On the minimum optical phonon frequency and shear modulus of crystals of space group C2/m that contain oxygen

In this table you will find 15 crystals of space group C2/m that contain oxygen. I computed their minimum optical phonon frequency and shear modulus with MACE-MPA-0+D3(BJ), running MACE. The column with the mean atomic mass needs no calculation, since the formula already fixes it.

| crystal | mean atomic mass (u) | min. optical phonon at Γ (cm⁻¹) | shear modulus (GPa) |
|---|---|---|---|
| CdCu2SnO4 | 53 | 70.45 | 29.49 |
| LuScO3 | 54 | 93.02 | 47.77 |
| Ca2TaBiO6 | 57 | -56.61 | 50.92 |
| AlInCu2O4 | 42 | 82.02 | 50.60 |
| AlGaCu2O4 | 36 | 105.97 | 63.31 |
| MgSiO3 | 20 | 164.96 | 66.50 |
| Zn2GePb2O8 | 57 | 59.58 | 30.75 |
| Li3AlGa2O6 | 24 | 155.92 | 100.23 |
| LaTaPb2O6 | 83 | -34.68 | 37.37 |
| LaAlAg2O4 | 56 | 75.47 | 35.89 |
| LaAlCu2O4 | 45 | 76.43 | 35.50 |
| YTaO4 | 56 | 40.49 | 38.36 |
| LaAlAu2O4 | 78 | 54.99 | 36.57 |
| LaTaSn2O6 | 65 | -76.67 | 38.35 |
| Mg4ZnO5 | 24 | 142.67 | 109.17 |

On the whole, crystals with a higher minimum optical phonon frequency have a lower mean atomic mass, though the rule is not strict. Compare LaAlAu2O4 and Ca2TaBiO6. The minimum optical phonon frequency is 54.99 cm⁻¹ for LaAlAu2O4 and -56.61 cm⁻¹ for Ca2TaBiO6, the mean atomic mass 78 u and 57 u. Here the crystal with the higher minimum optical phonon frequency has the higher mean atomic mass, contrary to the trend. Here is another case that does not fit. Compared with LaAlCu2O4, LuScO3 has the higher minimum optical phonon frequency, 93.02 cm⁻¹ against 76.43 cm⁻¹, and still its mean atomic mass is higher: 54 u as opposed to 45 u. A word on the signs in the table: a negative frequency is my shorthand for an imaginary one, and an imaginary frequency means the structure is not stable as it stands.